**Density, mean nearest-neighbour distance and formation energy for a set of crystals of space group I-42m**

Here we look at 6 crystals of space group I-42m. Their density, mean nearest-neighbour distance and formation energy were calculated in SevenNet with SevenNet-0, and the table below shows the results. The mean atomic mass in the table is not a result of the calculations, since it follows directly from the chemical formula.

\begin{tabular}{lrrrr}
\hline
crystal & density (g/cm³) & mean nearest-neighbour distance (Å) & mean atomic mass (u) & formation energy (eV/atom) \\
\hline
NaLaTi2O6 & 4.985 & 2.0779 & 35.36 & -3.0669 \\
SrRu2PbO6 & 7.820 & 2.1197 & 59.30 & -1.3887 \\
NaLaZr2O6 & 5.230 & 2.2048 & 44.03 & -3.1389 \\
Cu2HgSnSe4 & 6.198 & 2.4980 & 95.28 & -0.2877 \\
BaZrAl2Se6 & 5.262 & 2.6587 & 75.63 & -1.0149 \\
NaLaHf2O6 & 7.574 & 2.1756 & 61.49 & -3.3023 \\
\hline
\end{tabular}

The mean nearest-neighbour distance is largest for BaZrAl2Se6, at 2.6587 Å, and smallest for NaLaTi2O6, at 2.0779 Å. On the whole, the mean atomic mass rises along with the mean nearest-neighbour distance: where the mean nearest-neighbour distance is larger, the mean atomic mass is usually higher too. Not every pair follows the trend. Compare NaLaZr2O6 and SrRu2PbO6: the mean nearest-neighbour distance is 2.2048 Å for NaLaZr2O6 and 2.1197 Å for SrRu2PbO6, while the mean atomic mass is 44.03 u and 59.30 u, so here the mean atomic mass is lower for the crystal whose mean nearest-neighbour distance is larger. The series NaLaTi2O6 2.0779 Å, NaLaZr2O6 2.2048 Å, NaLaHf2O6 2.1756 Å shows that moving one element down its group does not shift the mean nearest-neighbour distance consistently in one direction.